# Effective electron mass and effective hole mass of crystals of space group Cmmm that contain oxygen

We calculate the effective electron mass and effective hole mass of 10 crystals of space group Cmmm that contain oxygen with PBEsol in VASP and collect the values in the table below.

| crystal | electron mass (mₑ) | hole mass (mₑ) |
|---|---|---|
| TiSiO4 | 0.81 | 1.782 |
| ZrSiO4 | 0.57 | 1.676 |
| HfSiO4 | 0.52 | 1.648 |
| ZrGeO4 | 0.37 | 1.697 |
| Hf2GeSnO8 | 0.34 | 1.721 |
| ScSbO4 | 0.33 | 1.634 |
| Zr2HfSn3O9 | 0.26 | 0.390 |
| NbSbO4 | 0.23 | 0.982 |
| SiGe2PbO8 | 0.19 | 1.482 |
| GeSn3O8 | 0.18 | 1.419 |

GeSn3O8 shows the smallest effective electron mass, 0.18 mₑ, and TiSiO4 the largest, 0.81 mₑ. A larger effective hole mass tends to go with a larger effective electron mass. Hf2GeSnO8 and ZrSiO4 go against this tendency: Hf2GeSnO8 has the larger effective hole mass (1.721 mₑ against 1.676 mₑ), yet its effective electron mass is smaller (0.34 mₑ against 0.57 mₑ). Averaged over the 4 crystals that contain silicon, the effective electron mass is 0.52 mₑ. The remaining crystals average 0.29 mₑ. TiSiO4 0.81 mₑ, ZrSiO4 0.57 mₑ, HfSiO4 0.52 mₑ: each step moves one element down its group, and each step lowers the effective electron mass.